Calculated lattice parameter c and maximum zone-centre phonon frequency without LO shift for 7 crystals of space group P-42m (PBEsol, Quantum ESPRESSO 7.5).

| crystal | c (Å) | max. phonon at Γ, no LO shift (cm⁻¹) |
|---|---|---|
| In2CdSe4 | 5.9071 | 210 |
| Hg4Te2SeS | 6.2628 | 225 |
| AlGaIn2Sb4 | 6.3405 | 297 |
| Ga4SbAs2P | 5.7139 | 325 |
| Li2AuAsS4 | 5.4853 | 381 |
| YGa2InN4 | 4.9020 | 642 |
| AlGaB2P4 | 5.1792 | 672 |

AlGaB2P4 has the highest maximum zone-centre phonon frequency without LO shift, at 672 cm⁻¹. In2CdSe4 has the lowest, at 210 cm⁻¹. There is a general tendency here for a higher maximum zone-centre phonon frequency without LO shift to go with a smaller lattice parameter c. AlGaIn2Sb4 goes against this: its maximum zone-centre phonon frequency without LO shift is higher than that of In2CdSe4 (297 cm⁻¹ against 210 cm⁻¹), yet its lattice parameter c of 6.3405 Å is larger than the 5.9071 Å of In2CdSe4. The 4 crystals that contain gallium have a mean maximum zone-centre phonon frequency without LO shift of 484 cm⁻¹, the others one of 272 cm⁻¹.